Listed below are 9 crystals of space group Pm with their lattice parameter b, volume per atom and density, as computed with CHGNet 0.3.0+D3(BJ) in the chgnet package.

| crystal | b (Å) | volume per atom (Å³) | density (g/cm³) |
|---|---|---|---|
| Mo4Se7S | 3.2716 | 19.5 | 6.891 |
| HfSi2SnO8 | 2.9555 | 10.1 | 6.624 |
| AlGa6InP8 | 3.8804 | 20.7 | 4.060 |
| ZrMoO5 | 3.8105 | 13.9 | 4.554 |
| Ga3InSb2As2 | 4.1679 | 26.8 | 5.561 |
| GaInAsP | 4.0416 | 23.7 | 5.081 |
| GaIn3N4 | 3.4425 | 14.5 | 6.723 |
| Zn8Te3Se3S2 | 4.0171 | 23.7 | 5.276 |
| ZrHfSi2O8 | 3.5846 | 10.8 | 5.799 |

Of the crystals listed, Mo4Se7S has the highest density (6.891 g/cm³) and AlGa6InP8 the lowest (4.060 g/cm³). In general, the density is lower where the lattice parameter b is larger. Ga3InSb2As2 departs from this tendency: its lattice parameter b is larger than that of AlGa6InP8 (4.1679 Å against 3.8804 Å), yet its density is higher (5.561 g/cm³ against 4.060 g/cm³). Zn8Te3Se3S2 and ZrMoO5 also run counter to the tendency. Although Zn8Te3Se3S2 has the larger lattice parameter b, at 4.0171 Å compared with 3.8105 Å, its density of 5.276 g/cm³ is higher than the 4.554 g/cm³ of ZrMoO5.